**Table of formation energy, volume per atom and density for crystals of space group C2/m**

For 12 crystals of space group C2/m, the table gives the formation energy, volume per atom and density as calculated with MACE-MPA-0+D3(BJ) in MACE. We take the mean atomic mass from the formula, not from the calculations.

```
crystal	formation energy (eV/atom)	volume per atom (Å³)	density (g/cm³)	mean atomic mass (u)
HfGe3O8	-2.30	10.222	7.099	43.7
Hf2In2O7	-2.70	15.269	6.907	63.5
Ga2O3	-2.09	10.721	5.806	37.5
TiGe3O8	-2.20	9.762	5.581	32.8
PtSn2S6	-0.52	21.045	5.478	69.4
Mg3Zn2Pb3S8	-0.93	20.509	5.474	67.6
SrCaO4	-2.19	13.901	3.817	31.9
Al2O3	-3.23	9.474	3.574	20.4
Na3GaO3	-1.83	13.544	3.270	26.7
K3GaO3	-1.83	17.794	3.133	33.6
MgZnCl4	-1.69	21.506	2.979	38.6
NaLiCO3	-1.92	10.832	2.298	15.0
```

The volume per atom ranges from 9.474 Å³ for Al2O3 to 21.506 Å³ for MgZnCl4. Crystals with a higher formation energy mostly have a larger volume per atom as well. One departure is seen for Ga2O3, whose formation energy of -2.09 eV/atom is higher than the -2.70 eV/atom of Hf2In2O7, while its volume per atom of 10.721 Å³ is smaller than the 15.269 Å³ of Hf2In2O7. The 9 crystals that contain oxygen have a mean volume per atom of 12.391 Å³, the others one of 21.020 Å³.